For 7 crystals that contain sulfur we calculated minimum direct gaps with PBE, using GPAW with local orbitals, and collected the results in the table. The mean atomic mass is not a result of the calculations. It follows directly from the formula.

| crystal | minimum direct gap (eV) | mean atomic mass (u) |
|---|---|---|
| MgBeS4 (P2_1/c) | 2.149 | 27 |
| SnPb2SeS2 (P3m1) | 0.230 | 113 |
| ZnCd2SeS2 (P3m1) | 0.613 | 72 |
| MgCdSeS (Cm) | 1.619 | 62 |
| ScAgTeS (P1) | 1.268 | 78 |
| Zn2CdHgS4 (P3m1) | 0.656 | 72 |
| GeSn3TeS7 (R3m) | 0.364 | 65 |

MgBeS4 tops the table in minimum direct gap with 2.149 eV, while SnPb2SeS2 comes last with 0.230 eV. The minimum direct gap and the mean atomic mass tend to move in opposite directions: a larger minimum direct gap usually comes with a lower mean atomic mass. An exception appears with ScAgTeS (minimum direct gap 1.268 eV, mean atomic mass 78 u) and GeSn3TeS7 (minimum direct gap 0.364 eV, mean atomic mass 65 u): the crystal with the larger minimum direct gap, ScAgTeS, has the higher mean atomic mass.